Notes on band gap, formation energy, mean nearest-neighbour distance and density in crystals that contain fluorine

Table of band gap, formation energy, mean nearest-neighbour distance and density, calculated with RPBE in SIESTA, covering 10 crystals that contain fluorine.

```
crystal                    band gap (eV)  formation energy (eV/atom)  mean nearest-neighbour distance (Å)  density (g/cm³)
Li2BiAsF12 (P-1)                   2.121                       -2.26                                1.957              4.0
CaPdF6 (R-3)                       1.880                       -2.45                                2.002              3.6
CsLaNF (R3m)                       1.788                       -1.93                                2.722              5.2
TlNiF3 (cubic perovskite)          1.300                       -1.88                                2.275              7.2
InBiF4 (Cmmm)                      1.242                       -2.19                                2.376              4.9
PdPtF8 (C2)                        0.512                       -1.31                                1.944              5.5
MoSnO4F2 (Pmmm)                    0.000                       -1.70                                1.936              4.1
ZrMoO4F2 (Pmmm)                    0.000                       -2.57                                1.943              3.7
ZrWO4F2 (Pmmm)                     0.000                       -2.65                                1.944              4.8
HfMoO4F2 (Pmmm)                    0.000                       -2.55                                1.942              4.8
```

Matching mean nearest-neighbour distance does not mean matching band gap here. Li2BiAsF12 (1.957 Å) has a band gap of 2.121 eV, MoSnO4F2 (1.936 Å) one of 0.000 eV. The band gap broadly follows the mean nearest-neighbour distance: a larger mean nearest-neighbour distance usually comes with a larger band gap. Compare InBiF4 with Li2BiAsF12: InBiF4 has the larger mean nearest-neighbour distance (2.376 Å against 1.957 Å) but the smaller band gap (1.242 eV against 2.121 eV).